# Lattice parameter a and band gap of crystals of space group P3m1

The table below holds 11 crystals of space group P3m1. Its columns give the lattice parameter a and band gap. The values come from calculations with HISS in the unnamed plane-wave code. Mean atomic mass needs no calculation of the crystal. The formula fixes it.

\begin{tabular}{lrrr}
\hline
crystal & mean atomic mass (u) & a (Å) & band gap (eV) \\
\hline
HfZnN2 & 68 & 3.238 & 3.9 \\
MgHfN2 & 58 & 3.241 & 4.1 \\
HfTa2SiC4 & 77 & 3.345 & 0.0 \\
ZrTa2SiC4 & 66 & 3.351 & 0.0 \\
Al2Ga4P3N3 & 39 & 3.473 & 0.6 \\
NiTeSe & 88 & 3.675 & 0.0 \\
PdTeSe & 104 & 3.903 & 0.0 \\
Al2Ga4As3P3 & 54 & 3.906 & 2.2 \\
MgZnS2 & 38 & 3.906 & 4.2 \\
ZnCd3S4 & 66 & 4.052 & 2.8 \\
FeCoRuGe & 72 & 4.126 & 0.0 \\
\hline
\end{tabular}

The band gap and the lattice parameter a show no clear relation in this table. Split the table into two groups. The 3 crystals that contain hafnium average 3.275 Å in lattice parameter a. The rest average 3.799 Å.